# A table of crystals of three elements with their elastic constant C44, volume per atom and elastic constant C12

The following table holds 11 crystals of three elements. For each of them the elastic constant C44, volume per atom and elastic constant C12 were calculated with PBEsol, and the program used was VASP.

| crystal | C44 (GPa) | volume per atom (Å³) | C12 (GPa) |
|---|---|---|---|
| Li2AlRh (F-43m) | 61 | 13.1 | 73.22 |
| Y3PbC (Pm-3m) | 57 | 22.9 | 34.68 |
| SrAl2Bi2 (P6_3/mmc) | 23 | 31.6 | 28.55 |
| TiAl3Cu (P3m1) | 48 | 16.2 | 77.99 |
| CrGaCo2 (Heusler) | 152 | 11.2 | 205.74 |
| NiIrGe (P4/nmm) | 10 | 13.1 | 204.85 |
| SrCd2Si2 (I4/mmm) | 33 | 21.9 | 32.43 |
| ScNi2Ge2 (I4/mmm) | 53 | 14.7 | 84.94 |
| NbMnO4 (I-4m2) | 38 | 11.9 | 106.96 |
| YRu2Si2 (I4/mmm) | 76 | 16.3 | 120.15 |
| CsInS2 (R-3m) | 23 | 26.3 | 35.34 |

As a rule of thumb, a higher elastic constant C12 goes with a smaller volume per atom in this table, with some exceptions. YRu2Si2 and Li2AlRh go against the tendency. Although the elastic constant C12 of YRu2Si2 is higher (120.15 GPa versus 73.22 GPa), its volume per atom is larger than that of Li2AlRh (16.3 Å³ versus 13.1 Å³).

CsInS2 and SrCd2Si2 also go against the tendency. Although CsInS2 has the higher elastic constant C12 (35.34 GPa compared with 32.43 GPa), its volume per atom (26.3 Å³) is larger than that of SrCd2Si2 (21.9 Å³). The volume per atom is largest for SrAl2Bi2, at 31.6 Å³, and smallest for CrGaCo2, at 11.2 Å³.